Table of density and volume per atom for crystals of space group Cm that contain sulfur

Using MACE-MPA-0 as implemented in MACE, the density and volume per atom were computed for 16 crystals of space group Cm that contain sulfur. The table summarizes these values. The mean atomic mass is derived from the composition given by the formula, not from any calculation.

\begin{tabular}{lrrr}
\hline
crystal & density (g/cm³) & mean atomic mass (u) & volume per atom (Å³) \\
\hline
CsCuH4SO5 & 3.10 & 26.05 & 13.97 \\
Li3AlGa2Se3S3 & 4.03 & 43.36 & 17.86 \\
Zn2SO & 4.70 & 44.70 & 15.80 \\
Zn4S3O & 4.31 & 46.71 & 18.00 \\
ZnBe3TeSe2S & 4.34 & 51.25 & 19.61 \\
CdZnS2 & 4.36 & 60.48 & 23.01 \\
ZrHf2SiS8 & 4.28 & 61.06 & 23.68 \\
Zn3Cd5S8 & 4.42 & 63.42 & 23.83 \\
CoNiPbS4 & 5.45 & 64.72 & 19.73 \\
Mg3Cd3Se4S2 & 3.99 & 65.85 & 27.41 \\
Cu2HgGeSeS3 & 5.59 & 71.93 & 21.38 \\
MgHgS2 & 4.78 & 72.25 & 25.11 \\
ZnCd3Se2S2 & 4.88 & 78.08 & 26.58 \\
GeSb2Te2S2 & 4.85 & 90.78 & 31.10 \\
GeBi2Te2S2 & 6.16 & 115.70 & 31.20 \\
Ta3Se3S & 10.09 & 115.97 & 19.08 \\
\hline
\end{tabular}

The mean atomic mass and the volume per atom tend to rise together: most crystals with a higher mean atomic mass also have a larger volume per atom. Not every pair follows this rule. With 115.97 u against 63.42 u, Ta3Se3S has a higher mean atomic mass than Zn3Cd5S8, but its volume per atom is smaller: 19.08 Å³ compared with 23.83 Å³. A similar mean atomic mass does not guarantee a similar volume per atom. For CoNiPbS4 the two values are 64.72 u and 19.73 Å³, and for Mg3Cd3Se4S2 they are 65.85 u and 27.41 Å³.